### Results for crystals of space group P1: net spin moment per atom and volume per atom

For 15 crystals of space group P1, the net spin moment per atom and volume per atom were calculated with PBE+U using VASP 6.6.1. The results are tabulated below. The column for mean atomic mass came from the chemical formula alone, not from any calculation.

| crystal | net moment per atom (μB) | volume per atom (Å³) | mean atomic mass (u) |
|---|---|---|---|
| FeHg3O3F3 | 0.000 | 15.08 | 76.3 |
| CoBi3O6 | 0.000 | 14.94 | 78.2 |
| CrAg2SnO5 | 0.222 | 14.92 | 51.8 |
| CaFe2As2O8 | 0.615 | 14.87 | 33.0 |
| RbK2Co3F9 | 0.400 | 14.78 | 34.1 |
| Li2MnAg3F8 | 0.286 | 13.92 | 38.9 |
| V2Fe7Pb4O17 | 0.200 | 13.37 | 53.1 |
| Sr3NbV2O9 | 0.200 | 13.06 | 40.1 |
| MnW2O6 | 0.778 | 12.48 | 57.6 |
| LuScFe2O6 | 0.000 | 11.81 | 42.8 |
| Li3Mn3AgO6 | 0.000 | 11.68 | 30.0 |
| Ca2Mg2Fe9O17 | 0.467 | 11.60 | 30.1 |
| Mn2FeMoO6 | 0.400 | 11.39 | 35.8 |
| LiMn8O16 | 1.000 | 11.37 | 28.1 |
| Fe6MoO12 | 0.000 | 10.60 | 32.8 |

FeHg3O3F3 came out with the largest volume per atom (15.08 Å³), while Fe6MoO12 had the smallest volume per atom (10.60 Å³). Crystals with a larger volume per atom mostly had a higher mean atomic mass as well. Against this tendency, the mean atomic mass of CaFe2As2O8 (33.0 u) was lower than that of MnW2O6 (57.6 u), even though CaFe2As2O8 had the larger volume per atom (14.87 Å³ against 12.48 Å³). The volume per atom of CoBi3O6 (14.94 Å³) was close to that of CrAg2SnO5 (14.92 Å³). Their mean atomic mass still differed clearly, at 78.2 u against 51.8 u.